Calculation setup: PBEsol, code Quantum ESPRESSO. The table gives minimum direct gap, mean nearest-neighbour distance and density for 13 crystals of space group R3m. Note on the mass column: it is determined by the formula and involves no calculation.

```json
[
  {"crystal": "AlN", "mean atomic mass (u)": 20.49, "minimum direct gap (eV)": 4.046, "mean nearest-neighbour distance (Å)": 1.894, "density (g/cm³)": 3.24},
  {"crystal": "Sc5B2N7", "mean atomic mass (u)": 24.60, "minimum direct gap (eV)": 1.985, "mean nearest-neighbour distance (Å)": 1.863, "density (g/cm³)": 3.43},
  {"crystal": "ZnAlPS", "mean atomic mass (u)": 38.85, "minimum direct gap (eV)": 1.974, "mean nearest-neighbour distance (Å)": 2.314, "density (g/cm³)": 3.26},
  {"crystal": "Al3InP4", "mean atomic mass (u)": 39.96, "minimum direct gap (eV)": 1.942, "mean nearest-neighbour distance (Å)": 2.381, "density (g/cm³)": 3.07},
  {"crystal": "Y2AlGaN4", "mean atomic mass (u)": 41.32, "minimum direct gap (eV)": 1.073, "mean nearest-neighbour distance (Å)": 2.233, "density (g/cm³)": 5.92},
  {"crystal": "LiAlSe2", "mean atomic mass (u)": 47.97, "minimum direct gap (eV)": 0.750, "mean nearest-neighbour distance (Å)": 2.358, "density (g/cm³)": 3.50},
  {"crystal": "CsS3F", "mean atomic mass (u)": 49.62, "minimum direct gap (eV)": 1.708, "mean nearest-neighbour distance (Å)": 2.437, "density (g/cm³)": 2.38},
  {"crystal": "LiCd5O3F5", "mean atomic mass (u)": 50.86, "minimum direct gap (eV)": 0.837, "mean nearest-neighbour distance (Å)": 2.146, "density (g/cm³)": 5.67},
  {"crystal": "YInS2", "mean atomic mass (u)": 66.96, "minimum direct gap (eV)": 1.628, "mean nearest-neighbour distance (Å)": 2.810, "density (g/cm³)": 4.52},
  {"crystal": "InCdPS", "mean atomic mass (u)": 72.57, "minimum direct gap (eV)": 0.647, "mean nearest-neighbour distance (Å)": 2.519, "density (g/cm³)": 4.81},
  {"crystal": "Ti2NiPtGe2", "mean atomic mass (u)": 82.46, "minimum direct gap (eV)": 1.205, "mean nearest-neighbour distance (Å)": 2.444, "density (g/cm³)": 8.59},
  {"crystal": "MgHgTeSe", "mean atomic mass (u)": 107.87, "minimum direct gap (eV)": 0.205, "mean nearest-neighbour distance (Å)": 2.691, "density (g/cm³)": 5.82},
  {"crystal": "Pb7Se3S4", "mean atomic mass (u)": 129.68, "minimum direct gap (eV)": 0.174, "mean nearest-neighbour distance (Å)": 2.978, "density (g/cm³)": 8.05}
]
```

Of all entries, AlN has the largest minimum direct gap, at 4.046 eV. Pb7Se3S4 has the smallest, at 0.174 eV. There is an inverse tendency between mean atomic mass and minimum direct gap. Where the mean atomic mass is higher, the minimum direct gap is mostly smaller. Compare YInS2 with LiAlSe2: mean atomic mass 66.96 u against 47.97 u, so YInS2 has the higher mean atomic mass. Its minimum direct gap, 1.628 eV, is still larger than the 0.750 eV of LiAlSe2. Another case of this kind concerns CsS3F and Y2AlGaN4. Of the two, CsS3F has the higher mean atomic mass, 49.62 u as opposed to 41.32 u, whereas its minimum direct gap is larger: 1.708 eV against 1.073 eV for Y2AlGaN4. Splitting the table, the 3 crystals that contain selenium average 0.376 eV in minimum direct gap, against 1.704 eV for all others.